# Calculated net spin moments per atom of crystals of space group P6/mmm

For 9 crystals of space group P6/mmm, the net spin moments per atom given here were calculated with r2SCAN, using VASP 6.6.1. The calculations start from structures that had been relaxed beforehand with PBE. The mean atomic mass is included for comparison. It follows from the formula and was not calculated.

| crystal | mean atomic mass (u) | net moment per atom (μB) |
|---|---|---|
| MgMn6Sn6 | 82 | 1.37 |
| LuMn6Sn6 | 94 | 1.34 |
| ScMn6Sn6 | 84 | 1.32 |
| YMn6Ge2Sn4 | 80 | 1.30 |
| TaFe6Si6 | 53 | 0.99 |
| ErZn5 | 82 | 0.47 |
| ScNi5 | 56 | 0.32 |
| LuNi5 | 78 | 0.32 |
| ScCo3P2 | 47 | 0.04 |

MgMn6Sn6 shows the largest net spin moment per atom in the table (1.37 μB), while the smallest belongs to ScCo3P2 (0.04 μB). Taken as a whole, the table shows a tendency for the net spin moment per atom to be larger in crystals whose mean atomic mass is higher. For LuNi5 (mean atomic mass 78 u, net spin moment per atom 0.32 μB) and TaFe6Si6 (mean atomic mass 53 u, net spin moment per atom 0.99 μB), the tendency fails: the higher mean atomic mass belongs to LuNi5, yet its net spin moment per atom is smaller. For the 4 crystals in the table that contain tin, the mean net spin moment per atom comes to 1.33 μB. The remaining crystals have a mean of 0.43 μB.